### Volume per atom and density of crystals that contain sulfur

Table 1 lists the volume per atom and density of 11 crystals that contain sulfur. I calculated all values with rev-vdW-DF2 in CP2K.

| crystal | volume per atom (Å³) | density (g/cm³) |
|---|---|---|
| GeSnSeS (P2_1/m) | 25.21 | 4.98 |
| Re4Te5S3 (P3m1) | 21.98 | 9.31 |
| Mo3SnS8 (P-6m2) | 19.00 | 4.83 |
| PbS (P6_3/mmc) | 33.60 | 5.91 |
| CdS (rock salt) | 20.89 | 5.74 |
| SnS (P4/nmm) | 26.46 | 4.73 |
| HfSnS4 (C2/m) | 22.80 | 5.16 |
| WMo3S8 (Pm) | 18.38 | 5.48 |
| Ti4Te5S3 (Cm) | 24.84 | 5.16 |
| CdS (wurtzite) | 25.96 | 4.62 |
| Ge2SeS (Pmc2_1) | 23.11 | 4.60 |

Of the crystals in the table, PbS has the largest volume per atom, 33.60 Å³, and WMo3S8 has the smallest, 18.38 Å³. The volumes per atom and densities in the table do not vary together in any evident manner. I obtained densities from the relation ρ = 1.6605 × m/V, where m is the mean atomic mass in u, V is the volume per atom in Å³, and ρ is in g/cm³.